Crystals of space group P-43m that contain carbon: calculated lattice parameter a, Poisson's ratio and bulk modulus

The following table gathers calculated values of the lattice parameter a, Poisson's ratio and bulk modulus for 13 crystals of space group P-43m that contain carbon. All of them come from r2SCAN calculations carried out in the unnamed code.

\begin{tabular}{lrrr}
\hline
crystal & a (Å) & Poisson's ratio & bulk modulus (GPa) \\
\hline
GeC7 & 3.851 & 0.13 & 333.0 \\
SnC7 & 4.014 & 0.21 & 277.1 \\
Ge3C5 & 4.334 & 0.16 & 222.3 \\
Si3SnC4 & 4.526 & 0.19 & 200.9 \\
MgBe7C4 & 4.492 & 0.19 & 183.8 \\
Ta4GeC3 & 5.053 & 0.43 & 181.8 \\
Nb4GeC3 & 5.070 & 0.46 & 166.9 \\
SiSn3C4 & 4.868 & 0.22 & 157.1 \\
Ge5C3 & 4.863 & 0.19 & 137.5 \\
GeSn4C3 & 5.327 & 0.24 & 102.7 \\
Sn5C3 & 5.456 & 0.30 & 90.2 \\
Ge7C & 5.407 & 0.21 & 84.8 \\
GePb4C3 & 5.583 & 0.28 & 71.3 \\
\hline
\end{tabular}

Crystals with a larger lattice parameter a mostly show a lower bulk modulus, even if a few do not follow this pattern. Compare Ta4GeC3 with Ge5C3. Although Ta4GeC3 has the larger lattice parameter a (5.053 Å versus 4.863 Å), its bulk modulus of 181.8 GPa is higher than that of Ge5C3, which is 137.5 GPa. The bulk modulus spans a range from 71.3 GPa for GePb4C3 to 333.0 GPa for GeC7.